### Computed elastic constant C12, elastic constant C33 and volume per atom of crystals of space group P4/nmm

We run UPET with PET-OMAD-S on 13 crystals of space group P4/nmm and report their calculated elastic constant C12, elastic constant C33 and volume per atom in the table.

| crystal | C12 (GPa) | C33 (GPa) | volume per atom (Å³) |
|---|---|---|---|
| BaAl2 | 10.7 | 46 | 28.0 |
| SrMgSi | 10.8 | 72 | 25.1 |
| BaIF | 21.5 | 29 | 28.0 |
| BaBrF | 25.7 | 51 | 24.6 |
| BaClF | 26.4 | 63 | 22.7 |
| CaZn2Ga2 | 31.7 | 98 | 18.4 |
| LiZn2Al2 | 69.4 | 129 | 17.3 |
| LiBe2CdGe | 71.8 | 127 | 15.3 |
| TiAl4Cu | 81.1 | 106 | 17.7 |
| HfPdGe | 94.1 | 273 | 17.6 |
| LiAl2Hg2 | 114.9 | 111 | 20.9 |
| TiPbN2 | 127.0 | 218 | 14.0 |
| PdIrGe | 137.5 | 305 | 15.4 |

Of all entries, PdIrGe has the highest elastic constant C33, at 305 GPa, and BaIF has the lowest, at 29 GPa. Crystals with a larger volume per atom mostly have a lower elastic constant C33. An exception is HfPdGe, whose volume per atom of 17.6 Å³ is larger than that of LiBe2CdGe (15.3 Å³), while its elastic constant C33, 273 GPa, is higher than that of LiBe2CdGe, 127 GPa. PdIrGe and TiPbN2 likewise break the pattern. PdIrGe shows the larger volume per atom, 15.4 Å³ compared with 14.0 Å³, but its elastic constant C33 is higher, at 305 GPa compared with 218 GPa for TiPbN2. The elastic constant C33 drops at every step of the series BaClF 63 GPa, BaBrF 51 GPa, BaIF 29 GPa.